Below you will find 12 crystals of space group P3m1 that contain sulfur. Their density and lattice parameter a were calculated with optB88-vdW, and CP2K was the program used. Only the mean atomic mass is not calculated here. It is simply derived from the formula of each crystal.

```json
[
  {"crystal": "BaZrS3", "density (g/cm³)": 4.16, "a (Å)": 4.530, "mean atomic mass (u)": 64.95},
  {"crystal": "NbMo3Se3S5", "density (g/cm³)": 5.40, "a (Å)": 3.294, "mean atomic mass (u)": 64.83},
  {"crystal": "Zn5HgTeS5", "density (g/cm³)": 4.98, "a (Å)": 3.957, "mean atomic mass (u)": 67.95},
  {"crystal": "HfSeS", "density (g/cm³)": 6.70, "a (Å)": 3.700, "mean atomic mass (u)": 96.51},
  {"crystal": "TiW2MoS8", "density (g/cm³)": 5.75, "a (Å)": 3.223, "mean atomic mass (u)": 64.00},
  {"crystal": "In4TeSeS2", "density (g/cm³)": 4.94, "a (Å)": 4.106, "mean atomic mass (u)": 91.25},
  {"crystal": "BaTiS3", "density (g/cm³)": 3.87, "a (Å)": 4.381, "mean atomic mass (u)": 56.28},
  {"crystal": "ZrHfSe3S", "density (g/cm³)": 6.01, "a (Å)": 3.745, "mean atomic mass (u)": 89.78},
  {"crystal": "WMoTeS3", "density (g/cm³)": 6.90, "a (Å)": 3.288, "mean atomic mass (u)": 83.93},
  {"crystal": "Ge5Se7S3", "density (g/cm³)": 4.90, "a (Å)": 3.628, "mean atomic mass (u)": 67.48},
  {"crystal": "BaHfS3", "density (g/cm³)": 5.36, "a (Å)": 4.487, "mean atomic mass (u)": 82.40},
  {"crystal": "WMoTe2S2", "density (g/cm³)": 7.48, "a (Å)": 3.398, "mean atomic mass (u)": 99.85}
]
```

Next, compare density and lattice parameter a. In this table, a higher density usually goes along with a smaller lattice parameter a. Looking closely, HfSeS and NbMo3Se3S5 do not fit the pattern. The density is 6.70 g/cm³ for HfSeS and 5.40 g/cm³ for NbMo3Se3S5, while the lattice parameter a is 3.700 Å for HfSeS and 3.294 Å for NbMo3Se3S5, so the lattice parameter a of HfSeS is larger.